Below you will find 10 crystals that contain cadmium. Their volume per atom and density were computed with revPBE in VASP 6.6.1.

| crystal | structure | volume per atom (Å³) | density (g/cm³) |
|---|---|---|---|
| CdO | rock salt | 14.0 | 7.615 |
| CdF2 | fluorite | 14.3 | 5.826 |
| CdO | wurtzite | 17.6 | 6.071 |
| Cd2C | antifluorite | 17.6 | 7.457 |
| CdSe | rock salt | 24.4 | 6.515 |
| CdS | zinc blende | 26.9 | 4.456 |
| CdS | wurtzite | 26.9 | 4.454 |
| CdSe | zinc blende | 30.8 | 5.159 |
| CdCu2SnTe4 | I-42m | 32.1 | 5.611 |
| CdTe | zinc blende | 37.5 | 5.314 |

If you compare pairs of crystals, the one with the larger volume per atom mostly has the lower density. Compare CdTe with CdS (wurtzite): CdTe has a larger volume per atom (37.5 Å³ versus 26.9 Å³), and still its density of 5.314 g/cm³ is higher than the 4.454 g/cm³ of CdS (wurtzite). Why is CdTe denser than CdS (wurtzite) when its volume per atom is larger? The answer lies entirely in the masses. The atoms of CdTe weigh 120 u on average, those of CdS (wurtzite) only 72 u. Among these crystals, CdO (rock salt) has the highest density (7.615 g/cm³) and CdS (wurtzite) the lowest (4.454 g/cm³). With revPBE, expect volumes a little above the measured ones and densities a little below.